We look at 7 crystals of 5 elements. Their Debye temperature, bulk modulus and Young's modulus were calculated with PET-MAD-S 1.6+D3(BJ). The code was UPET. Note on the mass column: it is taken from the formula, not from the calculations.

```
crystal          structure  elastic Debye temperature (K)  bulk modulus (GPa)  Young's modulus (GPa)  mean atomic mass (u)
Ga3In3Sb2As2P2      Pmn2_1                          268.9                  59                   79.0                 84.08
Ga3In3Sb2As2P2        Pmm2                          266.7                  59                   77.8                 84.08
Ga6Cu2As3PTe4         Fmm2                          278.1                  60                   84.0                 81.97
Ga3CuAsPTe2     I2_12_12_1                          286.9                  62                   86.8                 79.23
Al3Ga3Sb3As2P         P31m                          310.6                  64                   88.3                 69.68
Al4Cu4TeSe3S4           P1                          323.2                  75                   80.8                 53.43
Cs2NbW2SbO12          C2/m                          488.0                 121                  206.3                 57.79
```

Bulk modulus and Debye temperature tend to go together. Where the bulk modulus is higher, the Debye temperature is usually higher too. Calculations of this kind leave one question open: can all these crystals be made? Some exist only on paper.